# Calculated defect formation energy, density of states near the Fermi level and outward shift of the neighbours of point defects in crystals that contain thorium

This section records the defect formation energy, density of states near the Fermi level and outward shift of the neighbours calculated for 14 point defects in crystals that contain thorium. All values came from PBEsol calculations carried out in the unnamed code.

```
crystal	crystal structure	defect	defect formation energy (eV)	DOS within 0.4 eV of the Fermi level (states/eV per atom)	mean outward shift of neighbours (Å)
ThAgPO	P4/nmm	Th vacancy, cell of 31 atoms	7.6	0.4	0.23
ThSi	P6_3/mmc	Si vacancy, cell of 31 atoms	1.7	0.6	-0.09
ThAl2Au2	P4/nmm	Au-on-Th antisite, cell of 30 atoms	3.7	0.4	0.01
ThRu2B2	Fddd	Th vacancy, cell of 29 atoms	4.6	0.4	0.03
ThGaSi	I-4m2	Si-on-Ga antisite, cell of 30 atoms	-0.1	0.7	-0.02
ThPt2	cubic Laves	Th-on-Pt antisite, cell of 24 atoms	5.7	0.8	0.04
Th3LaZn2	Fmm2	La vacancy, cell of 23 atoms	2.5	1.2	-0.04
ThPt2Si2	P4/nmm	Th-on-Pt antisite (4-fold site), cell of 30 atoms	4.1	0.4	0.29
ThIrSi3	I4mm	Si-on-Ir antisite, −2% biaxial strain in the (001) plane, cell of 25 atoms	3.8	0.5	0.03
ThAl8Pd4	I4/mmm	Al vacancy (10-fold site), cell of 25 atoms	1.7	0.4	-0.06
ThFe2SiC	Cmcm	Th-on-Fe antisite, cell of 30 atoms	3.5	0.7	0.24
ThLuAl6	P-6m2	Al vacancy (12-fold site), cell of 23 atoms	1.8	0.4	-0.01
ThRu2	I4_1/amd	Ru vacancy, +1% biaxial strain in the (001) plane, cell of 23 atoms	1.3	1.1	-0.03
ThGa	Pnma	Th vacancy (site 2 of 2), cell of 31 atoms	2.4	0.9	-0.03
```

The highest defect formation energy in the table was that of the Th vacancy in ThAgPO (7.6 eV), and the lowest was that of the Si-on-Ga antisite in ThGaSi (-0.1 eV). On the whole, where the outward shift of the neighbours was larger, the defect formation energy was higher too. This tendency did not hold for the Th-on-Fe antisite in ThFe2SiC and the Th vacancy in ThRu2B2. Although the Th-on-Fe antisite in ThFe2SiC had the larger outward shift of the neighbours (0.24 Å against 0.03 Å), its defect formation energy of 3.5 eV was lower than the 4.6 eV of the Th vacancy in ThRu2B2.

The defects considered here were neutral. Their energies were calculated for atoms exchanged with the pure elements.